**Computed values for crystals of four elements: volume per atom and formation energy**

Calculated volume per atom and formation energy are given for 7 crystals of four elements. The calculations were done with PET-OMat-S in UPET 0.3.1. No calculation gives the mean atomic mass. It is read from the formula.

<table>
<tr><th>crystal</th><th>volume per atom (Å³)</th><th>formation energy (eV/atom)</th><th>mean atomic mass (u)</th></tr>
<tr><td>CdSiTeC (P3m1)</td><td>22.811</td><td>0.6278</td><td>70</td></tr>
<tr><td>La2NiSiS6 (P4/mmm)</td><td>19.293</td><td>-1.1060</td><td>56</td></tr>
<tr><td>In2Cu2AgAu (P-6m2)</td><td>17.994</td><td>0.0706</td><td>110</td></tr>
<tr><td>Ti2V2Si3Ge (Pm)</td><td>14.384</td><td>-0.5137</td><td>44</td></tr>
<tr><td>Zr3Si2GeN8 (Pm)</td><td>14.212</td><td>-1.0026</td><td>37</td></tr>
<tr><td>Fe4Co2SiGe (P-4m2)</td><td>11.367</td><td>-0.2677</td><td>55</td></tr>
<tr><td>Ti3CrMoN5 (I4mm)</td><td>9.542</td><td>-1.2009</td><td>36</td></tr>
</table>

Of all entries, the volume per atom of CdSiTeC is largest (22.811 Å³). That of Ti3CrMoN5 is smallest (9.542 Å³). On the whole, the volume per atom is larger in crystals whose mean atomic mass is higher. The trend is not without exceptions. Against this tendency, the volume per atom of In2Cu2AgAu (17.994 Å³) is smaller than that of CdSiTeC (22.811 Å³), although In2Cu2AgAu has a higher mean atomic mass (110 u against 70 u). The crystals that contain germanium number 3. A mean volume per atom of 13.321 Å³ is found for them, against 17.410 Å³ for the rest. For La2NiSiS6, the mean atomic mass is 56 u, and for Fe4Co2SiGe, 55 u. These are nearly the same. The volume per atom values, 19.293 Å³ and 11.367 Å³, are not.